Below we give the mean nearest-neighbour distance and elastic constant C12 for 13 crystals that contain carbon, as calculated with SevenNet-0 in SevenNet.

```
crystal,mean nearest-neighbour distance (Å),C12 (GPa)
HfTaSiC (R3m),2.3502,109
ZrHfAl4C5 (R3m),2.0917,134
TaNbSiC (R3m),2.3301,142
Nb2CN (P4/mmm),2.2360,324
Hf2TiC3 (P-3m1),2.2655,145
Hf6TaC7 (R-3m),2.3032,153
V6CN2 (P-31m),2.0118,252
Hf6C5N (P-3m1),2.3037,153
MoSiC2 (P-4m2),1.9271,98
W3Mo2C5 (P-6m2),2.1963,292
TiTaNbC3 (P-3m1),2.2100,182
TiNb2C3 (P-3m1),2.2174,185
AlIn3C2O2 (P3m1),2.1104,138
```

We find no clear trend linking the elastic constant C12 to the mean nearest-neighbour distance across these crystals. For the 3 entries that contain nitrogen, the average elastic constant C12 comes to 243 GPa, while the remaining entries average 158 GPa. With 324 GPa, Nb2CN reaches the highest elastic constant C12 of the set. MoSiC2 marks the other end with 98 GPa.